The Debye temperature, Poisson's ratio and elastic constant C12 of 15 crystals of four elements were determined by PET-OMAD-S calculations in UPET 0.3.1 and are presented below.

| crystal | elastic Debye temperature (K) | Poisson's ratio | C12 (GPa) |
|---|---|---|---|
| Y2ScInN4 (P4mm) | 584.8 | 0.235 | 75.5 |
| HfNbWC3 (P3m1) | 535.8 | 0.265 | 168.1 |
| ScAl2GaN4 (R-3m) | 889.3 | 0.218 | 126.7 |
| Mg2GaAgTe4 (I-42m) | 183.4 | 0.333 | 32.8 |
| Sc8AlInN10 (R-3m) | 788.6 | 0.212 | 98.8 |
| Ti3V3GaGe (R3) | 384.4 | 0.339 | 101.4 |
| MgCd3TeSe3 (P3m1) | 177.5 | 0.366 | 39.6 |
| Y2AlInN4 (P3m1) | 329.3 | 0.388 | 106.0 |
| Pt6SiGeSn (P-6) | 160.3 | 0.445 | 228.7 |
| Hg4TeSe2S (P3m1) | 136.9 | 0.379 | 41.5 |
| HfTiTaN3 (P3m1) | 513.0 | 0.292 | 163.8 |
| Ga6AsPN4 (P3m1) | 444.9 | 0.288 | 83.6 |
| MgGa2GeN4 (I-4) | 614.1 | 0.267 | 130.8 |
| BeCdSi2As4 (I-4) | 348.3 | 0.265 | 52.6 |
| MgIn4CdS8 (F-43m) | 263.5 | 0.353 | 59.9 |

The highest Poisson's ratio in the table, 0.445, belongs to Pt6SiGeSn, and the lowest, 0.212, to Sc8AlInN10. A higher Poisson's ratio is, for the most part, accompanied by a lower Debye temperature. This tendency is not without exceptions. Although HfTiTaN3 has the higher Poisson's ratio (0.292 against 0.265 for BeCdSi2As4), its Debye temperature of 513.0 K is higher than that of BeCdSi2As4, 348.3 K. Crystals that contain scandium, 3 in number, show a mean Poisson's ratio of 0.222, whereas the others show a mean of 0.332.